Crystals of three elements: calculated net spin moments per atom

The table lists the net spin moments per atom of 7 crystals of three elements, calculated with PBE in CP2K. All structures used here had previously been relaxed with rVV10. The mean atomic mass given for each crystal follows from its formula alone.

| crystal | structure | net moment per atom (μB) | mean atomic mass (u) |
|---|---|---|---|
| ReMoS4 | P-6m2 | 0.105 | 68 |
| HfVS4 | C2/m | 0.168 | 60 |
| CrSBr | Pmmn | 1.000 | 55 |
| VBN2 | P-6m2 | 0.447 | 22 |
| ReSn2S6 | P-3m1 | 0.106 | 68 |
| CoSBr | Pmmn | 0.011 | 57 |
| VSnTe4 | P2/m | 0.000 | 113 |

The mean atomic mass and the net spin moment per atom tend to move in opposite directions across the table. ReSn2S6 and CoSBr run against this trend. The net spin moment per atom of ReSn2S6 is larger (0.106 μB versus 0.011 μB), while its mean atomic mass is higher (68 u versus 57 u). The largest net spin moment per atom here belongs to CrSBr (1.000 μB), and the smallest to VSnTe4 (0.000 μB).